For 8 crystals of three elements, the table gives the maximum zone-centre phonon frequency without LO shift and maximum atomic spin moment. The values come from calculations with PBEsol, carried out in VASP 6.6.1.

<table>
<tr><th>crystal</th><th>structure</th><th>max. phonon at Γ, no LO shift (cm⁻¹)</th><th>max. spin moment of an atom (μB)</th></tr>
<tr><td>Co2NiGe</td><td>Heusler</td><td>269.77</td><td>0.94</td></tr>
<tr><td>Fe2PdPt</td><td>P4/mmm</td><td>247.60</td><td>2.85</td></tr>
<tr><td>Co2PdPt</td><td>Pmmm</td><td>232.86</td><td>1.85</td></tr>
<tr><td>CoRuSi</td><td>half-Heusler</td><td>312.19</td><td>0.86</td></tr>
<tr><td>ZnCr2O4</td><td>spinel</td><td>661.55</td><td>2.83</td></tr>
<tr><td>MgCr2S4</td><td>spinel</td><td>380.97</td><td>2.89</td></tr>
<tr><td>Rb2MnF6</td><td>Fm-3m</td><td>612.70</td><td>2.70</td></tr>
<tr><td>AlFeRe2</td><td>Pmmm</td><td>372.95</td><td>0.90</td></tr>
</table>

Of all crystals in the table, ZnCr2O4 has the highest maximum zone-centre phonon frequency without LO shift, at 661.55 cm⁻¹. The lowest maximum zone-centre phonon frequency without LO shift belongs to Co2PdPt, at 232.86 cm⁻¹. In these data, the maximum zone-centre phonon frequency without LO shift and the maximum atomic spin moment appear unrelated. A mean maximum zone-centre phonon frequency without LO shift of 271.61 cm⁻¹ holds for the 3 crystals that contain cobalt. The rest have a mean of 455.15 cm⁻¹.